### Calculated maximum shift of a host atom and outward shift of the neighbours of carbon vacancies in crystals that contain carbon

The following table contains calculated maximum shift of a host atom and outward shift of the neighbours for 19 carbon vacancies in crystals that contain carbon. The calculations were done with LDA in VASP 6.6.1.

| crystal | crystal structure | defect | max. shift of a host atom (Å) | mean outward shift of neighbours (Å) |
|---|---|---|---|---|
| Si2GeC | R3m | C vacancy, cell of 27 atoms | 1.47 | −0.23 |
| NbCr2Al2MoC2 | P3m1 | C vacancy (next to 3 Cr and 3 Mo), cell of 31 atoms | 0.09 | −0.09 |
| TiC | zinc blende | C vacancy, cell of 31 atoms | 0.04 | −0.02 |
| Ti4CN | Cmmm | C vacancy, cell of 23 atoms | 0.03 | 0.00 |
| VBC | P-6m2 | C vacancy, cell of 35 atoms | 0.18 | 0.00 |
| SiC | R3m | C vacancy (site 1 of 5), cell of 39 atoms | 0.10 | 0.01 |
| Si4SnC5 | R3m | C vacancy (site 1 of 5), cell of 39 atoms | 0.16 | 0.01 |
| TaNbC | P2/m | C vacancy (next to 4 Nb and 2 Ta), cell of 23 atoms | 0.08 | 0.04 |
| Hf3TiC4 | R-3m | C vacancy (next to 6 Hf), cell of 31 atoms | 0.07 | 0.06 |
| Ti2CN | R-3m | C vacancy, cell of 31 atoms | 0.08 | 0.07 |
| HfC | rock salt | C vacancy, cell of 31 atoms | 0.07 | 0.07 |
| Ti3CN2 | P2_1/m | C vacancy, cell of 23 atoms | 0.08 | 0.07 |
| Ta3Nb2C5 | C2/m | C vacancy (site 2 of 3), cell of 29 atoms | 0.09 | 0.08 |
| Ti3NbC4 | R-3m | C vacancy (next to 6 Ti), cell of 31 atoms | 0.09 | 0.08 |
| HfTiC2 | R-3m | C vacancy, cell of 27 atoms | 0.12 | 0.09 |
| ZrHfAl4C5 | R3m | C vacancy (site 5 of 5), cell of 32 atoms | 0.48 | 0.09 |
| HfTi2CN2 | P-3m1 | C vacancy, cell of 23 atoms | 0.09 | 0.09 |
| TaNbC2 | R-3m | C vacancy, cell of 27 atoms | 0.10 | 0.10 |
| Al3InC3 | P-6m2 | C vacancy (4-fold site), cell of 27 atoms | 0.28 | 0.14 |

In this set, the maximum shift of a host atom is largest for the C vacancy in Si2GeC and smallest for the C vacancy in Ti4CN. I could not identify a clear trend linking the maximum shifts of a host atom to the outward shifts of the neighbours in this set. Averaged over the 3 crystals that contain silicon, the maximum shift of a host atom is 0.58 Å. For the remaining crystals, the mean is 0.12 Å.